The table lists the formation energy and mean nearest-neighbour distance of 10 crystals of space group R3m, calculated with PET-MAD-S 1.6 in UPET.

\begin{tabular}{lrr}
\hline
crystal & formation energy (eV/atom) & mean nearest-neighbour distance (Å) \\
\hline
Si2C3 & 0.40 & 1.7315 \\
TiTaCN & -1.29 & 2.1619 \\
AlAgS2 & -0.85 & 2.4099 \\
Mg5Se2S3 & -1.59 & 2.4806 \\
Ga2In3As5 & -0.38 & 2.5287 \\
Cd3PbSe4 & -0.67 & 2.6895 \\
Al2In3Sb4As & -0.25 & 2.6948 \\
Mg2ZnHgTe4 & -0.73 & 2.7497 \\
MgCdTe2 & -0.84 & 2.8064 \\
Cs2SI3Br3 & -0.99 & 2.9121 \\
\hline
\end{tabular}

The highest formation energy belongs to Si2C3 at 0.40 eV/atom, the lowest formation energy to Mg5Se2S3 at -1.59 eV/atom. The formation energy says little about the mean nearest-neighbour distance in this set of crystals. Averaged over the 3 crystals that contain sulfur, the formation energy is -1.14 eV/atom. For the others it is -0.54 eV/atom.